In this table you will find 13 magnesium vacancies. I computed their maximum gap near the Fermi level and defect formation energy with PBEsol, running VASP 6.6.1.

```
crystal    crystal structure                                                                  defect  max. gap near the Fermi level (eV)  defect formation energy (eV)
MgGeN2                  R-3m                                            Mg vacancy, cell of 27 atoms                                2.65                           5.2
SrMgSe2                 R-3m  Mg vacancy, −1.5% biaxial strain in the (0001) plane, cell of 27 atoms                                2.25                           5.0
Mg2Ti3O8              P6_3mc                              Mg vacancy (6-fold site), cell of 25 atoms                                2.43                           9.6
MgAl2O4                 Imma                                            Mg vacancy, cell of 27 atoms                                4.14                           8.8
MgO                rock salt                                            Mg vacancy, cell of 53 atoms                                4.66                           8.5
MgS                   P6_3mc                              Mg vacancy (site 2 of 4), cell of 47 atoms                                2.86                           6.2
KNaMg2As2               P4mm                                            Mg vacancy, cell of 23 atoms                                0.87                           3.1
MgZnTe2                 P3m1                                            Mg vacancy, cell of 35 atoms                                1.19                           3.4
MgZnO2                  P3m1    Mg vacancy, +2% biaxial strain in the (0001) plane, cell of 35 atoms                                1.81                           8.5
Mg2SiO4                 Imma                              Mg vacancy (site 2 of 3), cell of 27 atoms                                4.73                           8.9
MgSiO3                  Pnma                                            Mg vacancy, cell of 39 atoms                                5.61                           8.3
MgZn2O3                I-4m2                                            Mg vacancy, cell of 29 atoms                                1.47                           8.2
MgCdTe2                 P3m1                                            Mg vacancy, cell of 35 atoms                                1.23                           3.7
```

As a rough rule, the larger the maximum gap near the Fermi level, the higher the defect formation energy, with some exceptions. Compare the Mg vacancy in MgSiO3 and the Mg vacancy in Mg2Ti3O8. The maximum gap near the Fermi level is 5.61 eV for the Mg vacancy in MgSiO3 and 2.43 eV for the Mg vacancy in Mg2Ti3O8, the defect formation energy 8.3 eV and 9.6 eV. Here the crystal with the larger maximum gap near the Fermi level has the lower defect formation energy, contrary to the trend. Another exception I want to point out is the Mg vacancy in MgS against the Mg vacancy in MgZnO2: the Mg vacancy in MgS has the larger maximum gap near the Fermi level (2.86 eV versus 1.81 eV), but its defect formation energy of 6.2 eV is lower than the 8.5 eV of the Mg vacancy in MgZnO2. All defects here carry no charge. Their energies assume that atoms are exchanged with the pure elements.